Crystals that contain magnesium: calculated effective electron mass, volume per atom and effective hole mass

The following table summarizes the effective electron mass, volume per atom and effective hole mass of 11 crystals that contain magnesium, as calculated with the unnamed code at the r2SCAN level.

| crystal | electron mass (mₑ) | volume per atom (Å³) | hole mass (mₑ) |
|---|---|---|---|
| Mg2ZnCd2Te5 (R3m) | 0.138 | 33.31 | 0.3 |
| MgSiSbAs (I2_12_12_1) | 0.194 | 26.61 | 0.2 |
| NaMg2AlTe4 (I-42m) | 0.207 | 34.00 | 0.5 |
| Mg6Sb3As (R-3m) | 0.263 | 27.44 | 0.4 |
| MgCu2SiS4 (I-42m) | 0.277 | 18.58 | 0.8 |
| Mg3Zn2O5 (I4/mmm) | 0.300 | 9.48 | 0.9 |
| Mg4Zn3O7 (C2/m) | 0.310 | 9.48 | 1.4 |
| NaMgGaO3 (C2/c) | 0.352 | 11.60 | 2.4 |
| MgZn2Ge3O6 (P3m1) | 0.430 | 15.14 | 1.0 |
| MgSiSbAs (P-4) | 0.517 | 26.53 | 0.2 |
| MgGeS3 (R-3) | 0.525 | 19.04 | 0.7 |

The 4 crystals that contain oxygen have a mean volume per atom of 11.43 Å³, compared with 26.50 Å³ for the others. Crystals with a larger effective hole mass tend to have a smaller volume per atom. This tendency does not hold for NaMg2AlTe4 and MgSiSbAs (P-4). Although NaMg2AlTe4 has the larger effective hole mass of the two (0.5 mₑ against 0.2 mₑ), its volume per atom, 34.00 Å³, is larger than that of MgSiSbAs (P-4), 26.53 Å³.